**The mean nearest-neighbour distance and density of crystals of four elements**

Below are calculated values for 7 crystals of four elements. The table gives the mean nearest-neighbour distance and density, computed with CHGNet 0.3.0 in the chgnet package. The mean atomic mass column is not computed. It is fixed by the chemical formula.

```
crystal     structure  mean nearest-neighbour distance (Å)  density (g/cm³)  mean atomic mass (u)
Li2TiMoO6      P4/mmm                               1.9992             3.61                    25
ScAl2GaO6          R3                               1.9153             4.48                    26
VIn2PO8          Amm2                               1.7226             4.54                    37
Sc2NiSnO6       P-6m2                               2.0177             4.88                    36
ScMn2BiO6          R3                               2.0417             6.21                    46
Ba2CeCu3O7       Pmmm                               2.1235             6.55                    55
CeCu2SiGe        I4mm                               2.5537             7.19                    74
```

Crystals with a larger mean nearest-neighbour distance mostly have a higher density as well. Compare Li2TiMoO6 with VIn2PO8. The mean nearest-neighbour distance is 1.9992 Å for Li2TiMoO6 and 1.7226 Å for VIn2PO8. The density is 3.61 g/cm³ for Li2TiMoO6 and 4.54 g/cm³ for VIn2PO8, so it is lower for the crystal with the larger mean nearest-neighbour distance.

Not every crystal here is known to exist. Some are only hypothetical, and the calculations cannot tell which can be made.